On the defect formation energy, maximum gap near the Fermi level, maximum shift of a host atom and outward shift of the neighbours of point defects in crystals that contain silicon

For 7 point defects in crystals that contain silicon we list here the defect formation energy, maximum gap near the Fermi level, maximum shift of a host atom and outward shift of the neighbours, which were obtained from calculations with LDA, carried out in CP2K.

```
crystal,crystal structure,defect,defect formation energy (eV),max. gap near the Fermi level (eV),max. shift of a host atom (Å),mean outward shift of neighbours (Å)
Ge2SiN4,spinel,"Si-on-Ge antisite, cell of 28 atoms",-2.51,1.71,0.07,-0.1
SiGe9,I-4,"Ge-on-Si antisite, cell of 40 atoms",-0.04,0.37,0.04,0.0
TiSiO4,F-43m,"Si-on-Ti antisite, cell of 24 atoms",1.26,3.70,0.15,-0.1
Si3Ge3N8,R-3m,"Ge-on-Si antisite, cell of 28 atoms",2.78,2.64,0.06,0.1
Si7Ge,R3m,"Si vacancy (site 2 of 7), cell of 31 atoms",3.07,0.33,0.81,0.2
SiC,P6_3mc,"Si vacancy (site 3 of 3), cell of 47 atoms",6.97,0.61,0.29,0.2
TiSi2O6,C222,"Si vacancy, cell of 35 atoms",13.19,2.66,1.19,-0.3
```

Of the crystals listed, the Si-on-Ti antisite in TiSiO4 has the largest maximum gap near the Fermi level, 3.70 eV, and the Si vacancy in Si7Ge the smallest, at 0.33 eV. The maximum gap near the Fermi level and the outward shift of the neighbours tend to run in opposite directions: where the maximum gap near the Fermi level is larger, the outward shift of the neighbours is mostly smaller. A departure from this tendency is seen for the Si-on-Ti antisite in TiSiO4 and the Si vacancy in TiSi2O6. Of the two, the Si-on-Ti antisite in TiSiO4 has the larger maximum gap near the Fermi level, 3.70 eV compared with 2.66 eV, whereas its outward shift of the neighbours, −0.1 Å, is larger than the −0.3 Å of the Si vacancy in TiSi2O6. Throughout, the defects carry no charge, and their energies are referred to the pure elements as the source and sink of atoms.